Band gap and density for crystals that contain gallium

Here we look at 7 crystals that contain gallium. For each one, the table gives the band gap and density, calculated with optB88-vdW using Quantum ESPRESSO.

```
crystal     structure  band gap (eV)  density (g/cm³)
GaInSb2          P3m1          0.000            5.405
NbGaCl6           R-3          1.186            2.923
Li2GaPd         F-43m          0.000            5.613
AlGaC    half-Heusler          0.000            4.250
LiGaTe2           R3m          0.000            4.580
ScGaSb2          P3m1          0.449            4.517
NbGaBr6           R-3          0.644            4.317
```

Of all the crystals in the table, Li2GaPd has the highest density, 5.613 g/cm³, and NbGaCl6 has the lowest, 2.923 g/cm³. As a general tendency, the density is lower where the band gap is larger. The trend is not followed by ScGaSb2 and AlGaC. The band gap of ScGaSb2 is larger (0.449 eV, against 0.000 eV for AlGaC), while the density of ScGaSb2, at 4.517 g/cm³, is higher than the 4.250 g/cm³ of AlGaC.